# Density of states near the Fermi level and mean nearest-neighbour distance for a set of films that contain tantalum

Below are calculated values of the density of states near the Fermi level and mean nearest-neighbour distance for 20 films that contain tantalum. The method is r2SCAN, and the program is VASP 6.6.1.

```
crystal         crystal structure    film  DOS within 0.2 eV of the Fermi level (states/eV per atom)  mean nearest-neighbour distance (Å)
Ta2CN(11-20)                 P3m1   8.1 Å                                                       0.33                                 2.01
TaNbP2(010)                  Pmm2  11.6 Å                                                       0.42                                 2.48
TaW3Si8(001)                 C2/m  11.9 Å                                                       0.38                                 2.55
TaMo2(100)                   Fmmm   4.8 Å                                                       1.36                                 2.53
TaNbN2(11-20)               P-6m2   7.3 Å                                                       0.47                                 2.14
TaNbC2(11-20)                R-3m   6.3 Å                                                       0.39                                 2.11
TaNbRu2(110)               P4/mmm   8.6 Å                                                       0.90                                 2.64
TaAg(001)                  P4/nmm  12.1 Å                                                       1.09                                 2.80
Ta2WMo2(010)                 Fmmm   6.9 Å                                                       0.94                                 2.72
Ta5NbN6(10-10)              P-62m  13.5 Å                                                       0.22                                 2.04
TaSiAs(100)                P4/nmm   7.0 Å                                                       0.58                                 2.56
TaGe2(0001)                P6_222   9.0 Å                                                       0.71                                 2.58
TaWMo3(010)                    Cm   4.5 Å                                                       1.12                                 2.56
TaB2(11-20)                P6/mmm   4.6 Å                                                       0.33                                 1.98
TaC(110)              zinc blende  17.0 Å                                                       0.32                                 2.06
TaWSi(010)                   Ima2  12.0 Å                                                       0.64                                 2.54
TaAsO(010)                 P2_1/c  11.3 Å                                                       0.23                                 2.16
TaWN2(11-20)                P-6m2   7.2 Å                                                       0.42                                 2.12
Ti2TaW3(11-20)               P3m1   4.5 Å                                                       1.40                                 2.56
Ta3Ru(110)                 P4/mmm   6.8 Å                                                       1.01                                 2.71
```

The density of states near the Fermi level of Ti2TaW3(11-20) is 1.40 states/eV per atom, the highest in the table. The density of states near the Fermi level of Ta5NbN6(10-10) is 0.22 states/eV per atom, the lowest. As a tendency, the mean nearest-neighbour distance is larger in crystals whose density of states near the Fermi level is higher. This does not hold for every pair. Compare TaMo2(100) with TaGe2(0001). The density of states near the Fermi level is higher for TaMo2(100) (1.36 states/eV per atom) than for TaGe2(0001) (0.71 states/eV per atom). Still, the mean nearest-neighbour distance of TaMo2(100) is smaller, at 2.53 Å against 2.58 Å. The 3 crystals that contain molybdenum have a mean density of states near the Fermi level of 1.14 states/eV per atom. For the others, the mean is 0.58 states/eV per atom.